### Calculated density and formation energy for crystals of space group Cm that contain antimony

For 12 crystals of space group Cm that contain antimony, the density and formation energy were calculated at the PBE level using VASP. The results are collected in the following table.

```
crystal	density (g/cm³)	formation energy (eV/atom)
Ga2BSbAs2	5.3	-0.007
Al2InSb3	4.6	-0.139
Al2GaSb3	4.5	-0.163
BaPbBiSbS6	5.3	-0.565
Ge2Sb2Te4Se	5.7	-0.087
Al2Ga2InSbAs4	4.7	-0.314
Al2Ga2Sb3As	4.6	-0.205
AlIn3Sb4	5.1	-0.125
BaSrBi2Sb2	6.5	-0.559
Ga3In2Sb2As3	5.3	-0.221
Ba4Zn2Bi3Sb	6.2	-0.780
GaBSb2	6.6	0.497
```

The formation energy ranges from -0.780 eV/atom for Ba4Zn2Bi3Sb to 0.497 eV/atom for GaBSb2. Knowing the density of a crystal in this table says little about its formation energy. Of the crystals in the table, 3 contain bismuth. Their mean formation energy is -0.635 eV/atom, against -0.085 eV/atom for the others.